Below are calculated bulk modulus, band gap and volume per atom for 6 crystals that contain aluminium. Method: r2SCAN, program: VASP 6.6.1.

```
crystal    structure  bulk modulus (GPa)  band gap (eV)  volume per atom (Å³)
Al2SbAs        P-6m2               76.59           0.00                 20.72
Sc3AlN         Pm-3m              115.91           0.00                 17.18
NbAl5Pt2      I4/mmm              147.82           0.00                 15.28
AlGaCu2O4      P-3m1              181.45           1.70                 10.43
AlAgS2         I-42d               70.96           2.50                 21.17
Ca2NbAlO6      Fm-3m              191.76           3.47                 11.28
```

- The largest volume per atom belongs to AlAgS2 (21.17 Å³), the smallest to AlGaCu2O4 (10.43 Å³).
- As a rule, though with exceptions, the volume per atom is smaller where the bulk modulus is higher.
- Compare Ca2NbAlO6 and AlGaCu2O4: Ca2NbAlO6 has a bulk modulus of 191.76 GPa and AlGaCu2O4 one of 181.45 GPa, so Ca2NbAlO6 has the higher bulk modulus. Its volume per atom is larger, though: 11.28 Å³ for Ca2NbAlO6, 10.43 Å³ for AlGaCu2O4.